**Results for films with (110) faces: electron affinity and mean nearest-neighbour distance**

Calculated electron affinity and mean nearest-neighbour distance for 7 films with (110) faces are given in the table. The calculations used PBE as implemented in VASP.

```
crystal         crystal structure                     film  electron affinity (eV)  mean nearest-neighbour distance (Å)
Al5Sb2As3(110)                  –  10 Å, Sb at the surface                   4.436                                2.489
TlI(110)                rock salt                   10.1 Å                   2.808                                3.366
AgInTe2(110)                I-42d                    9.3 Å                   4.181                                2.771
KTlI2(110)                 P4/mmm                    9.2 Å                   2.823                                3.650
AlCuTe2(110)                I-42d                    8.6 Å                   4.027                                2.573
BaCaCl4(110)                    –  10 Å, Ca at the surface                   2.182                                2.877
InSb(110)             zinc blende                    9.4 Å                   3.871                                2.858
```

As a rule, though not without exceptions, a larger electron affinity goes together with a smaller mean nearest-neighbour distance in this table. One departure from the trend: KTlI2(110) has a larger electron affinity than BaCaCl4(110) (2.823 eV versus 2.182 eV), while its mean nearest-neighbour distance is larger (3.650 Å versus 2.877 Å). Of the crystals listed, KTlI2(110) has the largest mean nearest-neighbour distance, at 3.650 Å, while Al5Sb2As3(110) has the smallest, at 2.489 Å.